Distance to the site's neighbours and change in volume per atom of point defects in crystals that contain tellurium

Here we look at 11 point defects in crystals that contain tellurium. Their distance to the site's neighbours and change in volume per atom were calculated in VASP with PBEsol, and the table below shows the results.

| crystal | crystal structure | defect | mean distance to neighbours (Å) | change in volume (%) |
|---|---|---|---|---|
| GaTe | rock salt | Ge-doped, cell of 54 atoms | 2.922 | 0.149 |
| Cd6Te2SeS3 | P3m1 | Zn-doped, cell of 36 atoms | 2.473 | −1.259 |
| CdHg2Te3 | Imm2 | Bi-doped, cell of 30 atoms | 3.028 | 2.370 |
| SnPbTeSe | R3m | I-doped, cell of 28 atoms | 3.339 | 1.217 |
| NiTeSe | P3m1 | Cl-doped, cell of 27 atoms | 2.400 | −0.729 |
| ZnCuAgSiTe4 | I-4 | B-doped, cell of 32 atoms | 2.310 | −2.572 |
| AlAgTe2 | P3m1 | Hg-doped, cell of 36 atoms | 2.851 | 1.083 |
| ZnHg3Te4 | P-43m | 8.33% Al | 2.667 | −0.156 |
| Te4Se5 | P1 | 25% I | 3.098 | 4.344 |
| CdHgTeSe | Pmm2 | 25% Br | 2.966 | 1.493 |
| Ag2Te | P2_1/c | As-doped, cell of 24 atoms | 2.759 | −2.151 |

As a rule, though not without exceptions, the crystals whose distance to the site's neighbours is larger are also those whose change in volume per atom is larger. Contrary to this tendency, I-doped SnPbTeSe has a larger distance to the site's neighbours than Bi-doped CdHg2Te3 (3.339 Å against 3.028 Å), while its change in volume per atom is smaller (1.217 % against 2.370 %). The change in volume per atom is largest for Te4Se5 with 25% I, at 4.344 %, and smallest for B-doped ZnCuAgSiTe4, at −2.572 %.